Calculated densities of states near the Fermi level for crystals of space group P3m1

Table of densities of states near the Fermi level, calculated with LDA in SIESTA, covering 7 crystals of space group P3m1. Geometries: taken from a prior relaxation with rev-vdW-DF2. The column of mean atomic mass was worked out from the formulae, not calculated.

\begin{tabular}{lrr}
\hline
crystal & mean atomic mass (u) & DOS within 0.2 eV of the Fermi level (states/eV per atom) \\
\hline
WSnS4 & 71.8 & 0.23 \\
Si2SnPbC2 & 67.7 & 0.30 \\
GeAs2CS5 & 43.9 & 0.44 \\
GePb2C3 & 87.2 & 0.29 \\
HfWSeS3 & 89.6 & 0.26 \\
ZrWSeS3 & 75.0 & 0.28 \\
SiPb3C2 & 112.3 & 0.32 \\
\hline
\end{tabular}

Between the density of states near the Fermi level and the mean atomic mass there is no clear connection in this set.